Mean nearest-neighbour distance, maximum zone-centre phonon frequency without LO shift and shear modulus of elemental crystals

Here we report the mean nearest-neighbour distance, maximum zone-centre phonon frequency without LO shift and shear modulus for 6 elemental crystals, all calculated with r2SCAN+rVV10 using VASP.

| crystal | structure | mean nearest-neighbour distance (Å) | max. phonon at Γ, no LO shift (cm⁻¹) | shear modulus (GPa) |
|---|---|---|---|---|
| C | diamond | 1.542 | 1326 | 549.86 |
| C | R-3m | 1.419 | 1590 | 122.58 |
| Si | diamond | 2.352 | 520 | 68.97 |
| Ge | diamond | 2.454 | 302 | 54.87 |
| As | R-3m | 2.521 | 261 | 30.10 |
| Sn | diamond | 2.830 | 194 | 24.96 |

A higher maximum zone-centre phonon frequency without LO shift generally goes with a higher shear modulus in this table. C (R-3m) breaks the pattern relative to C (diamond). Its maximum zone-centre phonon frequency without LO shift is higher (1590 cm⁻¹ against 1326 cm⁻¹), while its shear modulus is lower (122.58 GPa against 549.86 GPa). C (diamond) has the highest shear modulus in the table, at 549.86 GPa, and Sn has the lowest, at 24.96 GPa.